The table lists the volume per atom and shear modulus of 12 crystals that contain palladium. All values were calculated with SevenNet-0 in SevenNet 0.13.0.

| crystal | structure | volume per atom (Å³) | shear modulus (GPa) |
|---|---|---|---|
| NiPd2Sb4 | Cm | 21.3 | 7 |
| FePdSnPb3 | C2 | 23.0 | 16 |
| NiPd2PtGe4 | Pm | 15.9 | 20 |
| Ti2TaPd3SiGe2 | Pm | 15.7 | 30 |
| AlCuPd2 | Pmmm | 14.1 | 32 |
| CoNi2PdSi2Ge2 | Pm | 13.5 | 33 |
| ZnPdPb2O6 | R3 | 13.1 | 37 |
| PdPt | P4/mmm | 15.6 | 46 |
| Fe3Co2Pd | P-3m1 | 12.1 | 52 |
| FeNiPdPt | Pmmm | 13.5 | 57 |
| CoPdW8Si2 | P422 | 14.9 | 60 |
| Ni7Pd | Pmmm | 11.4 | 69 |

The table shows an inverse link. A higher shear modulus mostly comes with a smaller volume per atom. The tendency fails for CoPdW8Si2 and ZnPdPb2O6. Of the two, CoPdW8Si2 has the higher shear modulus, with 60 GPa against 37 GPa. But the volume per atom of CoPdW8Si2 is larger: 14.9 Å³ against 13.1 Å³. The volume per atom of FePdSnPb3 is 23.0 Å³, the largest in the table. The volume per atom of Ni7Pd is 11.4 Å³, the smallest.